For 12 crystals of space group Pm-3n, the density and volume per atom were calculated in VASP at the RPBE level and are listed in the table. The mean atomic mass is not a calculated result. It follows from the formula. With RPBE, calculated volumes usually come out slightly large. The densities are correspondingly slightly low.

| crystal | density (g/cm³) | volume per atom (Å³) | mean atomic mass (u) |
|---|---|---|---|
| B | 2.9 | 6.24 | 10.8 |
| Mg | 1.7 | 24.13 | 24.3 |
| Al | 2.6 | 17.21 | 27.0 |
| P | 3.5 | 14.85 | 31.0 |
| Mn | 8.3 | 11.02 | 54.9 |
| Ni | 8.5 | 11.44 | 58.7 |
| Ge | 5.9 | 20.44 | 72.6 |
| Se | 6.1 | 21.44 | 79.0 |
| Nb | 8.2 | 18.89 | 92.9 |
| Ag | 9.3 | 19.30 | 107.9 |
| Te | 7.1 | 29.98 | 127.6 |
| Re | 20.2 | 15.32 | 186.2 |

There is a general tendency for the density to be higher in crystals where the mean atomic mass is higher. An exception appears with Se, whose mean atomic mass of 79.0 u exceeds that of Mn (54.9 u). Its density, 6.1 g/cm³, is nevertheless lower than that of Mn, 8.3 g/cm³. Volume per atom explains why Se is less dense than Mn. It is 21.44 Å³ for Se and 11.02 Å³ for Mn, a large enough gap to offset the heavier atoms of Se.